### The volume per atom and density of states near the Fermi level of crystals of space group I-4m2

The table collects calculated volume per atom and density of states near the Fermi level for 8 crystals of space group I-4m2. The method was PBEsol, and the unnamed program.

\begin{tabular}{lrr}
\hline
crystal & volume per atom (Å³) & DOS within 0.2 eV of the Fermi level (states/eV per atom) \\
\hline
RuMoN & 11.54 & 0.8 \\
NbRuGe2 & 15.18 & 0.7 \\
Ti4CN2 & 10.78 & 0.7 \\
PdGe & 16.60 & 0.5 \\
GaGe & 18.15 & 0.4 \\
AlSb4As3P2 & 27.39 & 0.4 \\
SrNiAgAs2 & 19.14 & 0.4 \\
InGeSbSe4 & 24.69 & 0.2 \\
\hline
\end{tabular}

On the whole, the volume per atom is smaller where the density of states near the Fermi level is higher, though the tendency is not without exceptions. An exception is RuMoN: its density of states near the Fermi level is higher than that of Ti4CN2 (0.8 states/eV per atom against 0.7 states/eV per atom), yet its volume per atom is larger (11.54 Å³ against 10.78 Å³). The volume per atom ranges from 10.78 Å³ for Ti4CN2 to 27.39 Å³ for AlSb4As3P2.